The table below gives the calculated lattice parameter c, minimum direct gap and mean nearest-neighbour distance of 6 crystals of space group I4_1md that contain selenium, obtained with r2SCAN in the unnamed code.

\begin{tabular}{lrrr}
\hline
crystal & c (Å) & minimum direct gap (eV) & mean nearest-neighbour distance (Å) \\
\hline
In2Se3 & 11.97 & 1.8 & 2.563 \\
LuCuSeS & 11.37 & 1.9 & 2.473 \\
Al2Se3 & 11.07 & 3.1 & 2.371 \\
Ga2Se3 & 11.11 & 2.3 & 2.383 \\
NaLuSeS & 11.58 & 2.3 & 2.719 \\
LuAgSeS & 11.99 & 2.3 & 2.700 \\
\hline
\end{tabular}

In most cases a crystal with a larger mean nearest-neighbour distance also has a larger lattice parameter c. One exception is NaLuSeS, whose mean nearest-neighbour distance of 2.719 Å is larger than the 2.563 Å of In2Se3, whilst its lattice parameter c, 11.58 Å, is smaller than 11.97 Å. NaLuSeS has the largest mean nearest-neighbour distance in the table (2.719 Å), and Al2Se3 the smallest mean nearest-neighbour distance (2.371 Å). The series Al2Se3 2.371 Å, Ga2Se3 2.383 Å, In2Se3 2.563 Å changes one element down a group, and the mean nearest-neighbour distance increases each time.